The table holds the electron affinity and ionisation energy of 13 sheets that contain molybdenum. All values are my own calculations with HSE06, run in VASP. I used structures relaxed with PBE+D3(BJ) as input for these calculations.

```
crystal            form  electron affinity (eV)  ionisation energy (eV)
WMoTe4     single layer                    3.44                     5.1
WMoTe2Se2  single layer                    3.45                     5.2
MoTeSe     single layer                    3.50                     5.4
MoSe2      single layer                    3.60                     5.7
WMoSe4         2 layers                    3.74                     5.4
MoTe4Br        2 layers                    3.86                     5.3
WMoS4      single layer                    3.87                     6.2
WMo3S8     single layer                    3.90                     6.3
MoS2           2 layers                    4.03                     5.8
MoSeS          2 layers                    4.43                     6.2
Mo2TeS3        2 layers                    4.64                     6.3
MoTeS          2 layers                    4.93                     6.3
WMoO4          3 layers                    5.42                     6.9
```

I see the electron affinity and the ionisation energy rising together in most cases: a crystal with a larger electron affinity usually has a higher ionisation energy. MoTe4Br does not fit this: its electron affinity is larger than that of MoSe2 (3.86 eV against 3.60 eV), yet its ionisation energy is lower (5.3 eV against 5.7 eV). WMoO4 has the largest electron affinity in the table, 5.42 eV, and WMoTe4 the smallest, 3.44 eV.